The table gives calculated values of the band gaps for 6 crystals of space group P6_3mc. The calculations were done in VASP with PBE+D4. For the relaxation of the crystal structures, PBE was used, a different method from the one behind these values. The mean atomic mass is included for comparison. It is found from the formula rather than from the calculations.

```
crystal,band gap (eV),mean atomic mass (u)
AsH4F,4.94,16.3
Al2GaN3,3.02,27.6
CuO,0.00,39.8
ZnO,0.66,40.7
ZnS,2.03,48.7
CdO,0.00,64.2
```

Taking only the 3 crystals that contain oxygen, the mean band gap comes out as 0.22 eV, compared with 3.33 eV for the remaining ones. As a rough trend, the mean atomic mass is lower for crystals whose band gap is larger. An exception is ZnS: its band gap is larger than that of CuO (2.03 eV against 0.00 eV), yet its mean atomic mass is higher (48.7 u against 39.8 u). Band gaps calculated with PBE+D4 are usually smaller than measured ones.